For 13 crystals that contain thallium, the formation energy, band gap and mean nearest-neighbour distance given below were calculated with PBE using VASP. Unlike the other columns, the mean atomic mass comes directly from the formula, not from the calculations.

```
crystal          structure  mean atomic mass (u)  formation energy (eV/atom)  band gap (eV)  mean nearest-neighbour distance (Å)
AlTlH4               I-4m2                  39.2                      0.1402           2.37                                1.833
Mg10TlPb                C2                  54.6                     -0.0183           0.00                                3.191
TlPt5As             P4/mmm                 179.2                     -0.1256           0.00                                2.635
GdTl3           Cu3Au type                 192.6                     -0.2498           0.00                                3.399
GdTlHg            P6_3/mmc                 187.4                     -0.3172           0.00                                3.091
Tl3SbS3                R3m                 118.7                     -0.3395           1.58                                2.720
TiTlAsSe5              P-1                  90.3                     -0.5012           0.80                                2.491
HfTl2As2S6             P-3                  84.5                     -0.6234           1.64                                2.486
Li4GaTl3Se8            R3m                  83.9                     -0.6393           0.00                                2.510
TlI              CsCl type                 165.6                     -0.7236           1.82                                3.711
TlPbBr3               Pnma                 130.3                     -1.0032           2.72                                3.118
TlSbO3                 R-3                  74.8                     -1.3003           2.48                                2.137
Zn3Al2GaTl3O12          Cm                  53.6                     -1.5484           0.65                                1.989
```

Crystals with a higher mean atomic mass mostly have a larger mean nearest-neighbour distance as well. For TlPt5As and Mg10TlPb, the mean atomic mass is 179.2 u and 54.6 u, and the mean nearest-neighbour distance is 2.635 Å and 3.191 Å. Here the crystal with the higher mean atomic mass has the smaller mean nearest-neighbour distance, against the tendency. The mean atomic mass is 54.6 u for Mg10TlPb and 53.6 u for Zn3Al2GaTl3O12, nearly the same. The mean nearest-neighbour distance, however, is 3.191 Å for Mg10TlPb and 1.989 Å for Zn3Al2GaTl3O12. The largest mean nearest-neighbour distance belongs to TlI, at 3.711 Å. The smallest belongs to AlTlH4, at 1.833 Å.